Crystals that contain oxygen, minimum direct gap and effective electron mass

I calculated the minimum direct gap and effective electron mass of 8 crystals that contain oxygen with PBEsol+U, using SIESTA, and collected the results in the table below. I took the crystal structures as relaxed with PBEsol and did not relax them again.

\begin{tabular}{lrr}
\hline
crystal & minimum direct gap (eV) & electron mass (mₑ) \\
\hline
ZrTiO4 (Pc) & 3.3 & 1.71 \\
NbTlO3 (Pbcm) & 2.9 & 1.19 \\
YScAl2O6 (I-42m) & 3.0 & 1.02 \\
Sr2ZrTiO6 (Amm2) & 3.3 & 0.70 \\
Ba3Ti2SnO9 (P4/mmm) & 2.3 & 0.68 \\
TiSnPb2O6 (R3m) & 2.6 & 0.38 \\
HfTiPb2O6 (Pmm2) & 2.6 & 0.30 \\
Sr2ZrPbO6 (Amm2) & 1.2 & 0.26 \\
\hline
\end{tabular}

As a rule, the effective electron mass is larger where the minimum direct gap is larger, though not in every case. Compare Sr2ZrTiO6 with NbTlO3. With 3.3 eV against 2.9 eV, Sr2ZrTiO6 has a larger minimum direct gap, yet its effective electron mass of 0.70 mₑ is smaller than the 1.19 mₑ of NbTlO3. For the 3 crystals that contain lead, the minimum direct gap averages 2.1 eV, against 3.0 eV for the remaining ones.